Calculation record: minimum direct gap, effective hole mass and effective electron mass of crystals that contain sulfur

The following table holds the minimum direct gap, effective hole mass and effective electron mass of 9 crystals that contain sulfur. The values come from calculations in Quantum ESPRESSO 7.5 with PBEsol. The mean atomic mass requires no calculation. It is fixed by the formula.

| crystal | minimum direct gap (eV) | hole mass (mₑ) | mean atomic mass (u) | electron mass (mₑ) |
|---|---|---|---|---|
| Zn3Se2S (Imm2) | 1.42 | 0.26 | 64.36 | 0.1 |
| MgZn4Se4S (Imm2) | 1.46 | 0.30 | 63.38 | 0.1 |
| Zn6SeS5 (P3m1) | 1.56 | 0.40 | 52.63 | 0.2 |
| Cu2S (Pn-3m) | 1.31 | 0.44 | 53.05 | 0.2 |
| BaMgSO (R3m) | 2.52 | 0.71 | 52.42 | 0.3 |
| Na3TaS4 (I-43m) | 2.13 | 0.82 | 47.27 | 1.2 |
| BaTiS3 (P3m1) | 0.84 | 0.95 | 56.28 | 0.8 |
| KLiS2 (P3m1) | 1.34 | 1.11 | 27.54 | 0.6 |
| WS3 (P2_1/c) | 0.94 | 1.58 | 70.00 | 0.4 |

Across the table, the effective hole mass mostly increases with the effective electron mass. The tendency does not hold for Na3TaS4 compared with WS3. Although the effective electron mass of Na3TaS4 is larger, at 1.2 mₑ against 0.4 mₑ, its effective hole mass of 0.82 mₑ is smaller than the 1.58 mₑ of WS3. WS3 shows the largest effective hole mass in the table, 1.58 mₑ. The smallest effective hole mass, 0.26 mₑ, belongs to Zn3Se2S.